## Band gaps of crystals that contain zinc

Using GPAW 26.7.0 with HSE06@PBE, I calculated the band gaps of 15 crystals that contain zinc, as listed below. All structures had been relaxed with PBEsol first, and the calculations here were done on those. Unlike the other columns, the mean atomic mass came from the formula alone.

```
crystal       structure  mean atomic mass (u)  band gap (eV)
Zn2CdHgSe4           Pm                  95.0            1.1
MgZn2O3            P31m                  33.8            3.3
ZnGe2SnN4            Cm                  48.2            0.7
Zn3CdTe4             Cm                 102.4            1.9
SrZnTeSe            R3m                  89.9            1.8
MgZnBeTe3          P3m1                  80.2            2.7
ZnBeO2           Pmn2_1                  26.6            4.2
ZnO            P4_2/mnm                  40.7            2.6
Mg3Zn3TeSe5        P31m                  66.0            2.7
BaZn2F6           P-3m1                  42.5            6.1
ZnBeCd2Se4         Pmm2                  76.9            2.1
NaZnSiHO4    P2_12_12_1                  22.7            5.4
Zn5CdTe5S          P3m1                  92.4            1.0
Zn3CdS4              Pm                  54.6            2.9
Zn5PbTe5Se         P3m1                 104.3            0.9
```

The smallest band gap belonged to ZnGe2SnN4 (0.7 eV) and the largest band gap to BaZn2F6 (6.1 eV). There was a general tendency for a higher mean atomic mass to go with a smaller band gap. One exception was Zn3CdTe4: its mean atomic mass was higher than that of ZnGe2SnN4 (102.4 u against 48.2 u), yet its band gap was larger (1.9 eV against 0.7 eV).